**Table of density, volume per atom and band gap for crystals of space group Cm that contain oxygen**

Unnamed-code calculations with PBEsol supplied the density, volume per atom and band gap of the 8 crystals of space group Cm that contain oxygen tabulated below. Only the formula is needed for the mean atomic mass, which is therefore not a result of the calculations.

```json
[
  {"crystal": "Al3GaO6", "density (g/cm³)": 4.2, "mean atomic mass (u)": 25, "volume per atom (Å³)": 9.7, "band gap (eV)": 3.69},
  {"crystal": "NiO2", "density (g/cm³)": 4.6, "mean atomic mass (u)": 30, "volume per atom (Å³)": 10.9, "band gap (eV)": 1.03},
  {"crystal": "Mg3Zn5O8", "density (g/cm³)": 4.6, "mean atomic mass (u)": 33, "volume per atom (Å³)": 11.8, "band gap (eV)": 1.53},
  {"crystal": "SrTiO3", "density (g/cm³)": 5.2, "mean atomic mass (u)": 37, "volume per atom (Å³)": 11.8, "band gap (eV)": 1.97},
  {"crystal": "AlGa3O6", "density (g/cm³)": 5.3, "mean atomic mass (u)": 33, "volume per atom (Å³)": 10.3, "band gap (eV)": 2.73},
  {"crystal": "Zn8SO7", "density (g/cm³)": 5.5, "mean atomic mass (u)": 42, "volume per atom (Å³)": 12.6, "band gap (eV)": 0.51},
  {"crystal": "Zn7BeO8", "density (g/cm³)": 5.6, "mean atomic mass (u)": 37, "volume per atom (Å³)": 11.1, "band gap (eV)": 1.08},
  {"crystal": "BaTiO3", "density (g/cm³)": 6.1, "mean atomic mass (u)": 47, "volume per atom (Å³)": 12.7, "band gap (eV)": 2.28}
]
```

The mean atomic mass and the density mostly rise together in this table. Compared with AlGa3O6, SrTiO3 has a higher mean atomic mass, 37 u against 33 u. Even so, its density of 5.2 g/cm³ is lower than that of AlGa3O6, 5.3 g/cm³. With more room per atom (11.8 Å³ compared with 10.3 Å³ for AlGa3O6), SrTiO3 is less dense even though its atoms are heavier. Density is the mean atomic mass divided by the volume per atom, and here the volume wins. Of the crystals listed, BaTiO3 has the highest density, 6.1 g/cm³, and Al3GaO6 the lowest, 4.2 g/cm³.